## Computed lattice parameter a and minimum optical phonon frequency of selected crystals of space group F-43m that contain oxygen

SIESTA 5.4.2 calculations at the PBEsol level gave the lattice parameter a and minimum optical phonon frequency of 6 crystals of space group F-43m that contain oxygen shown in the table.

```
crystal     a (Å)  min. optical phonon at Γ (cm⁻¹)
ZnIn4CdO8   9.120                             74.8
Zn4WO7      8.542                             66.8
ZnGa4CdO8   8.535                            122.2
HgSO4       8.449                           -167.4
SrLaZnSbO6  7.995                           -218.5
ZnSeO4      7.318                           -354.9
```

The minimum optical phonon frequency and the lattice parameter a tend to increase together: crystals with a higher minimum optical phonon frequency mostly have a larger lattice parameter a. One exception is ZnGa4CdO8. Its minimum optical phonon frequency is higher than that of ZnIn4CdO8 (122.2 cm⁻¹ against 74.8 cm⁻¹), but its lattice parameter a, 8.535 Å, is smaller than that of ZnIn4CdO8, 9.120 Å. The table reports imaginary phonon frequencies as negative values. Any such value means that the structure is unstable in its present form.